### Crystals of space group Imm2 that contain arsenic: band gaps

For 20 crystals of space group Imm2 that contain arsenic, the band gaps were calculated with r2SCAN using GPAW 26.7.0, and the results are given below. Geometries were taken from a prior relaxation with PBEsol. The mean atomic mass is taken from the formula rather than from the calculations.

| crystal | band gap (eV) | mean atomic mass (u) |
|---|---|---|
| TaNbAsP | 0.000 | 95 |
| Ta2AsP | 0.000 | 117 |
| In3SbAs2 | 0.000 | 103 |
| Nb2AsP | 0.000 | 73 |
| NbVAsP | 0.000 | 62 |
| GaIn2Sb2As | 0.000 | 103 |
| In3As2P | 0.411 | 88 |
| AlIn2SbAs2 | 0.452 | 88 |
| GaIn2As2P | 0.513 | 80 |
| Ga5SbAs4 | 0.531 | 77 |
| Ga3SbAs2 | 0.590 | 80 |
| Al2In3As5 | 0.887 | 77 |
| Ga2InAsP2 | 1.246 | 65 |
| Al2InAs3 | 1.653 | 66 |
| Al5As4P | 1.773 | 47 |
| Al3Ga2As5 | 1.778 | 60 |
| Al3As2P | 1.783 | 44 |
| Ga3AsP2 | 1.787 | 58 |
| Al4GaAs5 | 1.805 | 55 |
| AlGa2AsP2 | 1.817 | 51 |

Where the band gap is larger, the mean atomic mass is mostly lower. The tendency does not hold for Ga3SbAs2 and NbVAsP. Although the band gap of Ga3SbAs2, 0.590 eV, is larger than that of NbVAsP, 0.000 eV, its mean atomic mass of 80 u is higher than the 62 u of NbVAsP. Averaged over the 8 crystals that contain aluminium, the band gap is 1.494 eV. For the rest it is 0.423 eV. The calculations do not settle which of these crystals can actually be made. Some of them exist only on paper.